Lattice parameter a, Poisson's ratio, entropy at 298 K and c-axis thermal expansion coefficient at 300 K of crystals of the NiAs type

Here are 9 crystals of the NiAs type. The columns show lattice parameter a, Poisson's ratio, entropy at 298 K and c-axis thermal expansion coefficient at 300 K. These are calculated values. The method is PET-OMAD-S, and the program is UPET 0.3.1.

<table>
<tr><th>crystal</th><th>a (Å)</th><th>Poisson's ratio</th><th>entropy at 298 K (J/(K·mol of atoms))</th><th>c-axis thermal expansion coefficient at 300 K (×10⁻⁶/K)</th></tr>
<tr><td>TaN</td><td>2.899</td><td>0.253</td><td>19.4</td><td>−5.06</td></tr>
<tr><td>NbN</td><td>2.960</td><td>0.256</td><td>16.2</td><td>−0.22</td></tr>
<tr><td>NbC</td><td>3.075</td><td>0.278</td><td>16.8</td><td>3.04</td></tr>
<tr><td>CoBi</td><td>3.973</td><td>0.289</td><td>38.1</td><td>0.50</td></tr>
<tr><td>AlRh</td><td>2.889</td><td>0.334</td><td>27.7</td><td>5.43</td></tr>
<tr><td>NiAs</td><td>3.607</td><td>0.364</td><td>34.2</td><td>18.79</td></tr>
<tr><td>PdSb</td><td>4.086</td><td>0.381</td><td>42.2</td><td>20.30</td></tr>
<tr><td>PdTe</td><td>4.175</td><td>0.397</td><td>43.6</td><td>13.83</td></tr>
<tr><td>NiS</td><td>3.403</td><td>0.436</td><td>32.4</td><td>88.46</td></tr>
</table>

The Poisson's ratio and the c-axis thermal expansion coefficient at 300 K tend to rise together. A higher Poisson's ratio usually comes with a larger c-axis thermal expansion coefficient at 300 K. Some crystals may not follow. Not every pair fits. CoBi has the higher Poisson's ratio, 0.289 compared with 0.278 for NbC. Its c-axis thermal expansion coefficient at 300 K, 0.50 ×10⁻⁶/K, is smaller than the 3.04 ×10⁻⁶/K of NbC.